**Calculated values of formation energy, band gap, mean nearest-neighbour distance and density for crystals of space group Pmc2_1 that contain oxygen**

For 7 crystals of space group Pmc2_1 that contain oxygen, the following table gives the formation energy, band gap, mean nearest-neighbour distance and density. These values come from calculations with PBEsol, carried out in VASP.

| crystal | formation energy (eV/atom) | band gap (eV) | mean nearest-neighbour distance (Å) | density (g/cm³) |
|---|---|---|---|---|
| ZnCdSnO4 | −1.4512 | 0.73 | 2.07 | 7.2 |
| ZnCdGeO4 | −1.4695 | 0.96 | 1.98 | 7.0 |
| ZnCdSiO4 | −1.8440 | 1.54 | 1.90 | 6.4 |
| NbGaO4 | −2.2287 | 2.08 | 1.83 | 3.9 |
| MgCuO2 | −1.5165 | 0.00 | 1.95 | 4.3 |
| BaSc2ZrO6 | −3.3858 | 3.23 | 2.13 | 5.5 |
| InAgSnO4 | −1.2183 | 0.00 | 2.13 | 7.4 |

A general trend links the two properties, in that a higher formation energy usually comes with a higher density. Compare NbGaO4 with BaSc2ZrO6: NbGaO4 has the higher formation energy, −2.2287 eV/atom against −3.3858 eV/atom, while its density of 3.9 g/cm³ is lower than the 5.5 g/cm³ of BaSc2ZrO6. Along ZnCdSiO4 6.4 g/cm³, ZnCdGeO4 7.0 g/cm³, ZnCdSnO4 7.2 g/cm³, where only one element changes down its group, the density increases from each crystal to the next.

Whether all of these crystals can be made is not something calculations of this kind can show, and a number of them exist only on paper.